The change in volume per atom, gap between filled and empty levels and distance to the site's neighbours of 7 point defects in crystals that contain oxygen were computed with the unnamed code, using r2SCANh, and are shown in the following table.

```
crystal    crystal structure                      defect  change in volume (%)  gap between filled and empty levels (eV)  mean distance to neighbours (Å)
Sr3SiO                  Pnma   S-doped, cell of 40 atoms                  4.16                                       1.2                           2.7998
BaTiO3                  P4mm  Ge-doped, cell of 30 atoms                 11.51                                       1.2                           2.4091
ScTaO4                  P2/c                      25% Ir                 −0.64                                       1.1                           1.9657
Bi2SeO2               I4/mmm                      25% Ga                 −1.73                                       1.5                           1.8949
HfO2                P4_2/nmc  Fe-doped, cell of 48 atoms                  0.79                                       1.9                           1.8016
CrIn2TeO8               Cmmm   N-doped, cell of 24 atoms                  0.65                                       1.7                           1.6501
GeNi2O4               spinel   H-doped, cell of 28 atoms                  0.45                                       2.1                           1.5594
```

On the whole, a larger distance to the site's neighbours goes together with a smaller gap between filled and empty levels in this table. The tendency does not hold for S-doped Sr3SiO and ScTaO4 with 25% Ir. With 2.7998 Å against 1.9657 Å, S-doped Sr3SiO has the larger distance to the site's neighbours, but with 1.2 eV against 1.1 eV, its gap between filled and empty levels is larger.